Mean nearest-neighbour distance, formation energy and density of crystals that contain cadmium

For 14 crystals that contain cadmium, the table gives the mean nearest-neighbour distance, formation energy and density as calculated in GPAW 26.7.0 at the r2SCAN level. The column for mean atomic mass comes from the formula, not from the calculations.

| crystal | structure | mean nearest-neighbour distance (Å) | mean atomic mass (u) | formation energy (eV/atom) | density (g/cm³) |
|---|---|---|---|---|---|
| In2CdS4 | Ama2 | 2.465 | 67.2 | −0.776 | 4.3 |
| CdCu2GeTe4 | I-42m | 2.611 | 102.8 | −0.239 | 6.0 |
| Mg3CdO4 | Pm-3m | 2.197 | 31.2 | −2.399 | 4.9 |
| Cd2SeS | Cm | 2.573 | 84.0 | −0.783 | 5.2 |
| CdCu2SnSe4 | I-42m | 2.474 | 84.3 | −0.452 | 5.7 |
| Cd4Se3S | P3m1 | 2.609 | 89.8 | −0.767 | 5.4 |
| Mg3Zn2CdTe6 | P31m | 2.709 | 90.1 | −0.800 | 4.7 |
| Cd2Hg2Te2SeS | Pmm2 | 2.670 | 124.0 | −0.436 | 6.6 |
| BaCdFeH6 | F-43m | 1.820 | 34.6 | −0.143 | 5.2 |
| LaCd2 | P6/mmm | 3.100 | 121.2 | −0.422 | 7.5 |
| Cd2TeSe | P-4m2 | 2.712 | 107.8 | −0.645 | 5.6 |
| RbCdBr3 | P6_3mc | 2.986 | 87.5 | −1.558 | 4.3 |
| MnCdS2 | Cm | 2.442 | 57.9 | −0.959 | 4.1 |
| Cd4Te3Se | P-43m | 2.739 | 113.9 | −0.602 | 5.7 |

Compared pair by pair, the crystal whose formation energy is higher usually has the higher density too. The tendency does not hold for BaCdFeH6 and CdCu2SnSe4. Although BaCdFeH6 has a higher formation energy (−0.143 eV/atom against −0.452 eV/atom), its density of 5.2 g/cm³ is lower than the 5.7 g/cm³ of CdCu2SnSe4. Of all entries, BaCdFeH6 has the highest formation energy (−0.143 eV/atom) and Mg3CdO4 the lowest formation energy (−2.399 eV/atom).